### Density and mean nearest-neighbour distance of crystals of space group R-3m

We calculated the density and mean nearest-neighbour distance of 13 crystals of space group R-3m with MACE-MPA-0, using MACE 0.3.16. The results are shown in the table below. The mean atomic mass is not a result of the calculations. It follows directly from the chemical formula.

```
crystal     density (g/cm³)  mean nearest-neighbour distance (Å)  mean atomic mass (u)
Y4InAgHg2               7.9                                 3.17                122.44
InAg2                   9.1                                 2.93                110.19
Ta5W3C8                14.8                                 2.21                 97.02
ZrWN2                  11.3                                 2.22                 75.77
Nb2NiRuSi2              7.0                                 2.47                 66.96
Nb2CoNiSi2              6.5                                 2.42                 59.93
HfTiO4                  7.9                                 2.11                 48.39
Nb4AlN5                 7.4                                 2.16                 46.86
CoCuSi4                 4.7                                 2.34                 39.14
Co3Ni2Si10              4.8                                 2.31                 38.34
TiV2C2                  5.4                                 2.05                 34.75
MgAl2N2                 3.1                                 2.01                 21.26
LiCuH2                  3.2                                 1.64                 18.13
```

Of all the crystals in the table, Y4InAgHg2 has the largest mean nearest-neighbour distance, at 3.17 Å, and LiCuH2 has the smallest mean nearest-neighbour distance, at 1.64 Å. In this table, a larger mean nearest-neighbour distance mostly comes with a higher mean atomic mass. We should read this as a tendency, since not every pair of crystals follows it. Nb2CoNiSi2 does not follow this pattern. Its mean nearest-neighbour distance of 2.42 Å is larger than the 2.21 Å of Ta5W3C8, yet its mean atomic mass, 59.93 u, is lower than that of Ta5W3C8 (97.02 u). Likewise, Co3Ni2Si10 and HfTiO4 do not fit the tendency. The mean nearest-neighbour distance of Co3Ni2Si10 (2.31 Å) is larger than that of HfTiO4 (2.11 Å), while the mean atomic mass of Co3Ni2Si10 (38.34 u) is lower than the mean atomic mass of HfTiO4 (48.39 u).